**Electron affinity and minimum direct gap of films that contain oxygen**

This table holds calculated electron affinity and minimum direct gap of 9 films that contain oxygen. Method: PBE, program: SIESTA 5.4.2. Atomic positions and cells were first relaxed with PBEsol.

```
crystal           crystal structure    film  electron affinity (eV)  minimum direct gap (eV)
MgHgO2(11-20)                  P3m1  10.1 Å                   5.332                    0.771
Li2NbBiO6(11-20)                R-3  10.4 Å                   6.123                    0.926
Zn3CdO4(010)                     Cm   6.6 Å                   4.604                    1.336
KSbO3(11-20)                    R-3   8.1 Å                   3.813                    2.258
ZrO2(001)                  P4_2/mnm   4.8 Å                   1.940                    2.496
MgTa2O6(001)               P4_2/mnm   9.2 Å                   4.798                    2.614
SrCaTi2O6(100)                I-42m  10.8 Å                   3.475                    2.625
ScTaO4(001)                    C2/m  19.5 Å                   3.170                    3.631
Al2O3(0001)                    R-3c  10.8 Å                   1.578                    5.001
```

The minimum direct gap is largest for Al2O3(0001), at 5.001 eV, and smallest for MgHgO2(11-20), at 0.771 eV. Where the electron affinity is larger, the minimum direct gap is usually smaller. An exception: MgTa2O6(001) has a larger electron affinity than KSbO3(11-20) (4.798 eV against 3.813 eV), while its minimum direct gap is larger (2.614 eV against 2.258 eV).